# Table of density, volume per atom and formation energy for crystals of three elements

For each of 11 crystals of three elements, the density, volume per atom and formation energy were calculated with r2SCAN+SOC using the unnamed code and are given in the table below.

| crystal | density (g/cm³) | volume per atom (Å³) | formation energy (eV/atom) |
|---|---|---|---|
| WSiN2 (P3m1) | 9.59 | 10.38 | −0.67 |
| La2CuAg (P4/mmm) | 7.20 | 25.89 | −0.19 |
| TiTaMo2 (Heusler) | 10.79 | 16.19 | −0.11 |
| Nb3MoN4 (Pmm2) | 8.52 | 10.49 | −1.05 |
| Hf2TiC3 (I4/mmm) | 10.37 | 11.76 | −1.06 |
| Cd3SeS2 (Imm2) | 5.02 | 26.46 | −0.80 |
| ThB2C (R-3m) | 8.91 | 12.38 | −0.62 |
| Nb3VN4 (Pmm2) | 7.88 | 10.16 | −1.26 |
| Y3Zn2Ag (P4/mmm) | 6.08 | 22.99 | −0.39 |
| V6CN2 (P-31m) | 6.08 | 10.49 | −0.94 |
| HfTi3N4 (Pmmm) | 7.77 | 10.10 | −1.91 |

Of all entries, TiTaMo2 has the highest formation energy (−0.11 eV/atom). The lowest belongs to HfTi3N4 (−1.91 eV/atom). Most crystals with a larger volume per atom also show a higher formation energy.

One exception is Hf2TiC3 against WSiN2: Hf2TiC3 has the larger volume per atom (11.76 Å³ against 10.38 Å³), yet its formation energy is lower (−1.06 eV/atom against −0.67 eV/atom). Likewise, Cd3SeS2 and TiTaMo2 do not follow the tendency: although the volume per atom of Cd3SeS2 (26.46 Å³) is larger than that of TiTaMo2 (16.19 Å³), the formation energy of Cd3SeS2 (−0.80 eV/atom) is lower than that of TiTaMo2 (−0.11 eV/atom). The 5 crystals that contain nitrogen have a mean formation energy of −1.17 eV/atom. The others average −0.53 eV/atom.